Band gaps of crystals that contain aluminium from calculation

We calculated the band gaps of 15 crystals that contain aluminium with PBE as implemented in GPAW, and the table that follows reports the values obtained. All calculations start from crystal structures that had been relaxed beforehand with LDA. No calculation was needed for the mean atomic mass, which is obtained directly from the chemical formula.

```
crystal      structure  mean atomic mass (u)  band gap (eV)
Al4GaSb5          Imm2                  78.6           1.07
TaAlGe2O6        Fm-3m                  44.9           2.06
AlB5N6              Cm                  13.8           4.61
Al4GaAs5          Imm2                  55.2           1.44
NbAlCo6         P4/mmm                  59.2           0.00
AlAuPbAs2         Pmmm                 116.2           0.00
AlGaSbAs           R3m                  73.3           0.55
Al2SbAs          P-4m2                  62.7           0.88
GaAlSb2          F-43m                  85.1           0.45
AlInSbN            R3m                  69.4           0.00
AlRe2B2           Cmmm                  84.2           0.00
Ta6AlSiB4         C2/m                  98.7           0.00
LiAlPbBi2         Pmmm                 131.8           0.00
Al2O3             R-3c                  20.4           6.42
Ti4TaNb2Al9       Pmmm                  50.1           0.00
```

Crystals with a higher mean atomic mass tend to have a smaller band gap, although the trend is not strict. One pair that departs from this trend is Al4GaSb5 and Ti4TaNb2Al9. Although the mean atomic mass of Al4GaSb5 is higher (78.6 u compared with 50.1 u), its band gap of 1.07 eV is larger than the 0.00 eV found for Ti4TaNb2Al9.